### Computed density of states near the Fermi level and surface energy for a set of films that contain germanium

The following values of density of states near the Fermi level and surface energy for 13 films that contain germanium are calculated, not measured. The calculations used PBE as implemented in the unnamed plane-wave code.

| crystal | crystal structure | film | DOS within 0.2 eV of the Fermi level (states/eV per atom) | surface energy (J/m²) |
|---|---|---|---|---|
| CaSiGe(11-20) | R3m | 11.8 Å | 0.219 | 0.9 |
| LiSiGe(11-20) | R3m | 9.7 Å | 0.298 | 0.8 |
| SiGe2Pb(010) | Pmn2_1 | 8.5 Å | 0.300 | 0.5 |
| LaIrGe3(100) | I4mm | 11.2 Å | 0.374 | 0.9 |
| Na2Au2GePb(010) | Cm | 6.9 Å | 0.410 | 0.5 |
| NiPdSiGe(100) | Pmn2_1 | 3.5 Å | 0.505 | 1.1 |
| TiNbGe4(010) | Amm2 | 7.4 Å | 0.516 | 1.3 |
| WSiGe(010) | Pmmn | 16.1 Å | 0.564 | 1.9 |
| CaLaCu4Ge4(010) | C2/m | 4.2 Å | 0.585 | 1.1 |
| W3Si4Ge2(100) | C2/m | 8.0 Å | 0.647 | 2.0 |
| La3ScGe3(11-20) | P-6m2 | 11.7 Å | 0.650 | 0.9 |
| Fe3Ge(111) | Cu3Au type | 8.4 Å | 0.675 | 1.5 |
| WMoSi2Ge2(010) | Cm | 6.6 Å | 0.773 | 2.3 |

In terms of density of states near the Fermi level, WMoSi2Ge2(010) comes top with 0.773 states/eV per atom and CaSiGe(11-20) bottom with 0.219 states/eV per atom. Crystals with a higher surface energy generally have a higher density of states near the Fermi level as well, though not without exception. The tendency does not hold for TiNbGe4(010) and La3ScGe3(11-20). Although TiNbGe4(010) has a higher surface energy (1.3 J/m², against 0.9 J/m² for La3ScGe3(11-20)), its density of states near the Fermi level of 0.516 states/eV per atom is lower than the 0.650 states/eV per atom of La3ScGe3(11-20). The 3 crystals that contain tungsten have a mean density of states near the Fermi level of 0.661 states/eV per atom. For the remainder the mean is 0.453 states/eV per atom.